### Crystals that contain zirconium: density of states at the Fermi level and Fermi velocity

For 6 crystals that contain zirconium, density of states at the Fermi level and Fermi velocity were computed. The method was PBE, and the program was GPAW. The table shows the results.

| crystal | DOS at the Fermi level (states/eV per atom) | mean Fermi velocity (×10⁵ m/s) |
|---|---|---|
| ZrN (rock salt) | 0.337 | 10.0 |
| CaZrSi2 (Amm2) | 0.469 | 4.1 |
| ZrVSi2 (Cmmm) | 0.534 | 3.9 |
| CeZr3 (Cu3Au type) | 1.922 | 3.0 |
| ZrN (WC type) | 0.917 | 2.8 |
| ZrSiGe2 (P3m1) | 0.263 | 2.0 |

Here the Fermi velocity says little about the density of states at the Fermi level. No clear trend is seen. The mean density of states at the Fermi level is 0.422 states/eV per atom for the 3 crystals that contain silicon. It is 1.059 states/eV per atom for the rest. CeZr3 has the highest density of states at the Fermi level in the table, 1.922 states/eV per atom. The lowest density of states at the Fermi level belongs to ZrSiGe2, with 0.263 states/eV per atom.